## Crystals of two elements and their effective electron mass, minimum direct gap and effective hole mass

This table collects calculated effective electron mass, minimum direct gap and effective hole mass for 8 crystals of two elements, obtained with TPSS as implemented in Quantum ESPRESSO. Before these calculations, all structures had been relaxed with r2SCAN.

| crystal | electron mass (mₑ) | minimum direct gap (eV) | hole mass (mₑ) |
|---|---|---|---|
| Cs2S3 (Cmc2_1) | 0.69 | 1.694 | 3.782 |
| Rb2S3 (Cmc2_1) | 0.64 | 1.651 | 3.312 |
| K2S3 (Cmc2_1) | 0.59 | 1.607 | 2.851 |
| BaO (rock salt) | 0.50 | 2.148 | 1.031 |
| MgO (wurtzite) | 0.35 | 3.705 | 1.030 |
| MgO (rock salt) | 0.36 | 5.146 | 0.874 |
| CaS2 (I4/mmm) | 0.60 | 1.752 | 0.774 |
| ZnO (wurtzite) | 0.16 | 0.917 | 0.481 |

The effective electron mass and the minimum direct gap show no clear relation in this table.